Point defects in crystals that contain platinum: distance to the site's neighbours and change in volume per atom

Below are 17 point defects in crystals that contain platinum with their distance to the site's neighbours and change in volume per atom. All values were calculated with r2SCAN using the unnamed plane-wave code.

| crystal | crystal structure | defect | mean distance to neighbours (Å) | change in volume (%) |
|---|---|---|---|---|
| MgPt5P | P4/mmm | Cl-doped, cell of 28 atoms | 2.5335 | 1.584 |
| NaPt3B | P6/mmm | Ga-doped, cell of 30 atoms | 2.4064 | 0.225 |
| MnPt7 | Fm-3m | Mg-doped, cell of 32 atoms | 2.7846 | 0.098 |
| Pt3Sn4 | R-3m | 25% Pb | 2.9448 | 3.151 |
| CoPtO2 | R-3m | In-doped, cell of 28 atoms | 2.0894 | 4.259 |
| Ag3Pt | Cu3Au type | Cd-doped, cell of 32 atoms | 2.8761 | 0.313 |
| FeNi4Pd2Pt | P4mm | Al-doped, cell of 32 atoms | 2.6090 | -0.747 |
| PtTe2 | CdI2 type | Fe-doped, cell of 27 atoms | 2.5709 | -1.542 |
| PtS | P4_2/m | 12.5% Bi | 2.6902 | 5.537 |
| Pt2Si3 | P6_3/mmc | Pd-doped, cell of 30 atoms | 2.5407 | -0.068 |
| Pt2Bi3Sb | R-3 | Cd-doped, cell of 24 atoms | 2.8812 | 0.363 |
| Ni3Pd2Pt3Si4 | Pm | As-doped, cell of 24 atoms | 2.4781 | 1.771 |
| NiPd2Pt5Si8 | Pm | 12.5% Ga | 2.6122 | 0.649 |
| AgAu2Pt3 | C2 | 8.33% Li | 2.8125 | -0.638 |
| MgPd2Pt5 | I4/mmm | In-doped, cell of 32 atoms | 2.8156 | 0.915 |
| NiPtGe | Pmmn | 25% Cu | 2.6721 | 1.199 |
| Pt2Bi2O7 | Fd-3m | As-doped, cell of 44 atoms | 2.4867 | -0.307 |

The largest distance to the site's neighbours belongs to Pt3Sn4 with 25% Pb and the smallest distance to the site's neighbours to In-doped CoPtO2. In this table the distance to the site's neighbours and the change in volume per atom show no clear relation.